Outward shift of the neighbours, defect formation energy and maximum shift of a host atom of point defects in crystals that contain nitrogen from calculation

Covered here: 16 point defects in crystals that contain nitrogen, each with its outward shift of the neighbours, defect formation energy and maximum shift of a host atom as calculated by PBEsol in VASP 6.6.1.

| crystal | crystal structure | defect | mean outward shift of neighbours (Å) | defect formation energy (eV) | max. shift of a host atom (Å) |
|---|---|---|---|---|---|
| Sc5InN6 | C2/m | N vacancy (next to 2 In and 4 Sc), cell of 35 atoms | 0.045 | 2.3 | 0.13 |
| W2MoN3 | Amm2 | W vacancy (site 2 of 2), cell of 29 atoms | 0.058 | -2.1 | 0.09 |
| YSc2In2N5 | R-3m | N vacancy (next to 6 Sc), cell of 29 atoms | 0.114 | 4.0 | 0.12 |
| Ta2W2CN | P2/m | W vacancy, cell of 23 atoms | 0.014 | 2.0 | 0.06 |
| HfTi2N3 | P-3m1 | Hf-on-Ti antisite, cell of 24 atoms | 0.035 | 0.0 | 0.05 |
| YSc2InN4 | I-4m2 | Y vacancy, cell of 31 atoms | 0.074 | 9.0 | 0.12 |
| AlGa2N3 | P3m1 | Al-on-Ga antisite (site 1 of 4), cell of 48 atoms | -0.043 | -1.8 | 0.05 |
| Al3GaB2N6 | Cm | Ga-on-Al antisite (site 1 of 3), cell of 36 atoms | 0.040 | 1.8 | 0.06 |
| Hf2CN | R-3m | N vacancy, cell of 27 atoms | 0.057 | 3.4 | 0.06 |
| TiWN2 | Pmm2 | W vacancy, cell of 31 atoms | 0.105 | 2.4 | 0.14 |
| Al3Ga2InN6 | P3m1 | In-on-Al antisite (site 1 of 3), cell of 36 atoms | 0.202 | 3.1 | 0.21 |
| Y2ScAlN4 | P2/m | Y vacancy (site 1 of 2), cell of 31 atoms | 0.162 | 8.0 | 0.17 |
| Zn2SiGeN4 | Pc | Ge-on-Zn antisite (site 2 of 2), cell of 32 atoms | 0.156 | 2.9 | 0.39 |
| Y3Sc2InN6 | P2/m | Y vacancy (site 1 of 2), cell of 23 atoms | 0.114 | 9.2 | 0.14 |
| Nb7MoN8 | Pmm2 | Nb vacancy (site 2 of 5), cell of 31 atoms | 0.041 | 2.4 | 0.07 |
| Sc3In2N5 | R-3m | Sc-on-In antisite, cell of 30 atoms | -0.050 | -4.4 | 0.05 |

In general, a larger outward shift of the neighbours goes with a larger maximum shift of a host atom in this table. Consider the W vacancy in W2MoN3 and the N vacancy in Sc5InN6. Although the outward shift of the neighbours of the W vacancy in W2MoN3 is larger (0.058 Å against 0.045 Å), its maximum shift of a host atom is smaller: 0.09 Å against 0.13 Å. Neutral defects only, with energies for atoms exchanged with the pure elements.